## Computed mean nearest-neighbour distance and density of selected crystals of space group Cmmm

The following table summarises mean nearest-neighbour distance and density for 13 crystals of space group Cmmm. The values were computed in CP2K 2026.2 at the LDA level. Mean atomic masses are given for reference and were obtained from the formulae, not from the calculations.

| crystal | mean atomic mass (u) | mean nearest-neighbour distance (Å) | density (g/cm³) |
|---|---|---|---|
| Mg3ZnO4 | 25 | 2.09 | 4.510 |
| Sc3AlN4 | 27 | 2.15 | 4.418 |
| Si3SnO8 | 28 | 1.79 | 5.320 |
| TiGeO4 | 31 | 1.89 | 5.311 |
| Al8Ni6CuAg | 46 | 2.46 | 6.450 |
| GeSn3O8 | 46 | 1.95 | 6.984 |
| Al3Ni5 | 47 | 2.40 | 7.151 |
| ZrTi2O | 51 | 2.11 | 6.025 |
| BiVO4 | 54 | 1.93 | 7.191 |
| GaIn2 | 100 | 3.08 | 7.384 |
| SnPb3S4 | 109 | 2.87 | 7.483 |
| SnPb3Se4 | 132 | 2.97 | 8.224 |
| SnPb3Te4 | 156 | 3.15 | 8.190 |

The density and the mean atomic mass tend to rise together, with a higher density usually accompanied by a higher mean atomic mass. An exception is seen for GeSn3O8 and ZrTi2O: GeSn3O8 has the higher density of the two (6.984 g/cm³ against 6.025 g/cm³), yet its mean atomic mass is lower (46 u against 51 u). The lower density of ZrTi2O compared with GeSn3O8 is explained by its larger volume per atom, 13.984 Å³ against 11.032 Å³. The higher mean atomic mass of ZrTi2O is outweighed by this, as density is mean atomic mass over volume per atom. With one element moved down its group and the rest kept, the density varies without a consistent direction (SnPb3S4 7.483 g/cm³, SnPb3Se4 8.224 g/cm³, SnPb3Te4 8.190 g/cm³).